## Table of Debye temperature and bulk modulus: elemental crystals

This entry records Debye temperature and bulk modulus for 13 elemental crystals. None of the values are measured: each comes from an LDA calculation in Quantum ESPRESSO.

\begin{tabular}{lrrr}
\hline
crystal & structure & elastic Debye temperature (K) & bulk modulus (GPa) \\
\hline
C & diamond & 2254.3 & 463.6 \\
W & bcc & 379.8 & 336.9 \\
Pt & fcc & 247.8 & 311.1 \\
Cr & bcc & 626.0 & 301.1 \\
Mo & bcc & 476.6 & 293.2 \\
Co & hcp & 571.4 & 274.7 \\
Ta & bcc & 262.7 & 220.3 \\
Al & fcc & 466.0 & 84.6 \\
Ge & diamond & 355.9 & 72.2 \\
Te & P3\_121 & 209.6 & 43.8 \\
Tl & bcc & 90.4 & 43.8 \\
Se & P3\_221 & 244.9 & 39.3 \\
Se & P3\_121 & 243.8 & 39.1 \\
\hline
\end{tabular}

- Bulk modulus and Debye temperature broadly go together here: a higher bulk modulus usually comes with a higher Debye temperature.
- Pt goes against this: its bulk modulus is higher than that of Al (311.1 GPa against 84.6 GPa), yet its Debye temperature is lower (247.8 K against 466.0 K).
- Another pair that goes against the trend is W and Co. The bulk modulus of W is higher (336.9 GPa vs 274.7 GPa), but its Debye temperature of 379.8 K is lower than the 571.4 K of Co.
- The Debye temperature is highest for C (2254.3 K) and lowest for Tl (90.4 K).